## Crystals of space group R3 that contain germanium and their calculated formation energy and mean nearest-neighbour distance

The formation energy and mean nearest-neighbour distance given below for 13 crystals of space group R3 that contain germanium come from calculations with PBEsol in the unnamed plane-wave code.

| crystal | formation energy (eV/atom) | mean nearest-neighbour distance (Å) |
|---|---|---|
| SrAl3Ge3Pb2H3 | -0.08 | 2.11 |
| Ir4SiGe3 | -0.29 | 2.52 |
| Sr2Al3Ge3PbH3 | -0.31 | 2.11 |
| Ru8SiGe7 | -0.36 | 2.44 |
| Co4SiGe3 | -0.39 | 2.33 |
| Co3PdSi3Ge | -0.51 | 2.34 |
| FeCo3Si3Ge | -0.57 | 2.30 |
| Cu2GeSnO6 | -1.16 | 1.95 |
| GeSb2O6 | -1.24 | 1.98 |
| ZnCdGe2O6 | -1.57 | 1.93 |
| Zn4SiGe3O12 | -1.72 | 1.87 |
| MgZnGeSnO6 | -1.90 | 1.95 |
| Mg2GeSnO6 | -2.15 | 1.95 |

On the whole, crystals with a higher formation energy also tend to have a larger mean nearest-neighbour distance, although the trend is not without exceptions. SrAl3Ge3Pb2H3 and Co3PdSi3Ge go against this tendency: with a formation energy of -0.08 eV/atom, SrAl3Ge3Pb2H3 exceeds Co3PdSi3Ge (-0.51 eV/atom) in this respect, yet its mean nearest-neighbour distance, 2.11 Å, is smaller than that of Co3PdSi3Ge, 2.34 Å. The mean nearest-neighbour distance is largest for Ir4SiGe3 (2.52 Å) and smallest for Zn4SiGe3O12 (1.87 Å).